## Computed change in volume per atom and distance to the site's neighbours of point defects in crystals that contain chromium

The values of change in volume per atom and distance to the site's neighbours shown here for 10 point defects in crystals that contain chromium come from SevenNet-l3i5 calculations carried out in SevenNet.

| crystal | crystal structure | defect | change in volume (%) | mean distance to neighbours (Å) |
|---|---|---|---|---|
| CaCrF4 | I4/mcm | H-doped, cell of 24 atoms | -0.39 | 1.92 |
| Cr | bcc | 12.5% Ti | 4.61 | 2.51 |
| Cr2CdSe4 | spinel | 12.5% Ti | 0.93 | 2.60 |
| Cr3Rh | Pm-3n | Mn-doped, cell of 32 atoms | -0.12 | 2.69 |
| Nb3CrMoN5 | P3m1 | 20% S | 6.36 | 2.45 |
| TiCr3Al2C2 | P3m1 | 16.7% Nb | 4.22 | 2.18 |
| Li2Cr3TeO8 | R-3m | In-doped, cell of 28 atoms | 3.44 | 2.19 |
| CrAlMo | I4mm | 11.1% Si | -0.77 | 2.80 |
| CsCrS2 | R-3m | Br-doped, cell of 28 atoms | 2.37 | 2.71 |
| TiCrN2 | P4/mmm | 12.5% Mo | 1.09 | 2.13 |

We see no consistent pattern between the distance to the site's neighbours and the change in volume per atom among these entries. Nb3CrMoN5 with 20% S has the largest change in volume per atom in the table, at 6.36 %, while CrAlMo with 11.1% Si has the smallest change in volume per atom, at -0.77 %.